Using CP2K with optB88-vdW, we computed the density and mean nearest-neighbour distance of 11 crystals that contain hafnium. The table summarizes the results. No calculation is needed for the mean atomic mass, which the formula fixes.

```json
[
  {"crystal": "Hf2Si3C5", "structure": "R3m", "density (g/cm³)": 6.56, "mean nearest-neighbour distance (Å)": 1.859, "mean atomic mass (u)": 50},
  {"crystal": "HfSiC2", "structure": "P6_3mc", "density (g/cm³)": 7.31, "mean nearest-neighbour distance (Å)": 1.970, "mean atomic mass (u)": 58},
  {"crystal": "HfVCN", "structure": "R3m", "density (g/cm³)": 10.09, "mean nearest-neighbour distance (Å)": 2.161, "mean atomic mass (u)": 64},
  {"crystal": "SrHfO3", "structure": "I4/mcm", "density (g/cm³)": 7.64, "mean nearest-neighbour distance (Å)": 2.182, "mean atomic mass (u)": 63},
  {"crystal": "HfWN2", "structure": "P-6m2", "density (g/cm³)": 14.87, "mean nearest-neighbour distance (Å)": 2.190, "mean atomic mass (u)": 98},
  {"crystal": "Ca2ZrHfO6", "structure": "Fm-3m", "density (g/cm³)": 5.36, "mean nearest-neighbour distance (Å)": 2.212, "mean atomic mass (u)": 45},
  {"crystal": "HfNb2N3", "structure": "P-3m1", "density (g/cm³)": 10.15, "mean nearest-neighbour distance (Å)": 2.220, "mean atomic mass (u)": 68},
  {"crystal": "HfTaN2", "structure": "P-3m1", "density (g/cm³)": 14.13, "mean nearest-neighbour distance (Å)": 2.251, "mean atomic mass (u)": 97},
  {"crystal": "Zr2HfCN2", "structure": "P3m1", "density (g/cm³)": 8.98, "mean nearest-neighbour distance (Å)": 2.296, "mean atomic mass (u)": 67},
  {"crystal": "Hf2Ni3Si4", "structure": "Cmce", "density (g/cm³)": 8.72, "mean nearest-neighbour distance (Å)": 2.424, "mean atomic mass (u)": 72},
  {"crystal": "HfPt2TeSe2S3", "structure": "Cm", "density (g/cm³)": 7.55, "mean nearest-neighbour distance (Å)": 2.504, "mean atomic mass (u)": 106}
]
```

In this set, the mean nearest-neighbour distance is largest for HfPt2TeSe2S3 (2.504 Å) and smallest for Hf2Si3C5 (1.859 Å). Crystals with a larger mean nearest-neighbour distance tend to have a higher mean atomic mass as well. Compare Zr2HfCN2 and HfWN2: Zr2HfCN2 has the larger mean nearest-neighbour distance, 2.296 Å against 2.190 Å, yet its mean atomic mass of 67 u is lower than the 98 u found for HfWN2. A further case is Ca2ZrHfO6 against HfVCN. With 2.212 Å, Ca2ZrHfO6 has the larger mean nearest-neighbour distance (against 2.161 Å), but its mean atomic mass is lower, at 45 u compared with 64 u. With almost equal mean nearest-neighbour distances, 2.182 Å for SrHfO3 and 2.190 Å for HfWN2, the two still differ clearly in mean atomic mass: 63 u against 98 u.